## Data on outward shift of the neighbours, gap between filled and empty levels and maximum shift of a host atom for point defects in crystals that contain selenium

We report the calculated outward shift of the neighbours, gap between filled and empty levels and maximum shift of a host atom of 13 point defects in crystals that contain selenium. All values come from PBEsol runs in VASP.

| crystal | crystal structure | defect | mean outward shift of neighbours (Å) | gap between filled and empty levels (eV) | max. shift of a host atom (Å) |
|---|---|---|---|---|---|
| Zn2CdHgSe4 | P3m1 | Se vacancy (next to 1 Cd and 3 Hg), cell of 31 atoms | −0.27 | 0.5 | 0.762 |
| ZnCdTeSe | P3m1 | Cd vacancy, cell of 35 atoms | −0.24 | 0.0 | 0.241 |
| Mg8SeS7 | P3m1 | S vacancy (site 6 of 7), cell of 47 atoms | −0.22 | 1.9 | 0.307 |
| Cd4TeSeS2 | R3m | Cd vacancy (next to 1 S and 3 Se), cell of 31 atoms | −0.21 | 0.0 | 0.217 |
| MgZn4SeS4 | R3m | Zn vacancy (site 1 of 4), cell of 29 atoms | −0.17 | 0.0 | 0.193 |
| Zn2TeSe | P3m1 | Zn-on-Te antisite, cell of 36 atoms | −0.14 | 0.3 | 0.724 |
| Mg6Te4SeS | C2/m | Te vacancy (site 2 of 2), cell of 35 atoms | −0.13 | 0.4 | 0.474 |
| Sn4SeS7 | R3m | S-on-Sn antisite (next to 5 S and 1 Se), cell of 24 atoms | −0.09 | 0.8 | 0.169 |
| Sb4Se5S | – | Se vacancy (site 2 of 3), sheet, cell of 19 atoms | −0.07 | 0.3 | 0.143 |
| ZnCdSe2 | R3m | Se vacancy (next to 1 Cd and 3 Zn), +2% biaxial strain in the (0001) plane, cell of 27 atoms | −0.04 | 1.3 | 1.335 |
| PdSeS | Pca2_1 | Pd vacancy, cell of 23 atoms | 0.08 | 0.0 | 0.263 |
| Zn6Se5S | Cm | S-on-Zn antisite (site 3 of 6), cell of 24 atoms | 0.10 | 0.6 | 0.237 |
| ZrHf2Se6 | – | Se vacancy (next to 3 Hf), sheet, cell of 26 atoms | 0.32 | 0.0 | 0.324 |

Across these crystals, the maximum shift of a host atom does not follow the outward shift of the neighbours in any evident way. At the extremes of outward shift of the neighbours lie the Se vacancy in ZrHf2Se6, with 0.32 Å, and the Se vacancy in Zn2CdHgSe4, with −0.27 Å.